I calculated the mean nearest-neighbour distance, work function, surface energy and band gap of 7 films with (10-10) faces that contain magnesium with r2SCAN, using the unnamed code, and collected the results in the following table.

```
crystal          crystal structure    film  mean nearest-neighbour distance (Å)  work function (eV)  surface energy (J/m²)  band gap (eV)
Mg2CdO3(10-10)               P-3m1   8.1 Å                               1.9915               3.667                  2.589            0.0
MgSc2N(10-10)             P6_3/mmc   5.5 Å                               2.3592               3.177                  1.364            0.0
MgGa3Ni4(10-10)               R-3m   3.6 Å                               2.3639               3.958                  1.620            0.0
MgAl(10-10)                   R-3m   8.8 Å                               2.8521               3.826                  0.774            0.0
YMgAg(10-10)                 P-62m   6.5 Å                               2.8890               3.064                  1.212            0.0
MgPb(10-10)                   R-3m   9.3 Å                               2.9935               3.747                  0.492            0.0
CaMg2(10-10)              P6_3/mmc  10.8 Å                               3.2279               3.132                  0.703            0.0
```

At the top end, the mean nearest-neighbour distance of CaMg2(10-10) was 3.2279 Å. At the bottom end was Mg2CdO3(10-10), with a mean nearest-neighbour distance of 1.9915 Å. I found that a larger mean nearest-neighbour distance usually went together with a lower surface energy. MgGa3Ni4(10-10) and MgSc2N(10-10) went against this. With 2.3639 Å, MgGa3Ni4(10-10) had a larger mean nearest-neighbour distance than MgSc2N(10-10), which had 2.3592 Å. Even so, the surface energy of MgGa3Ni4(10-10), 1.620 J/m², was higher than that of MgSc2N(10-10), 1.364 J/m².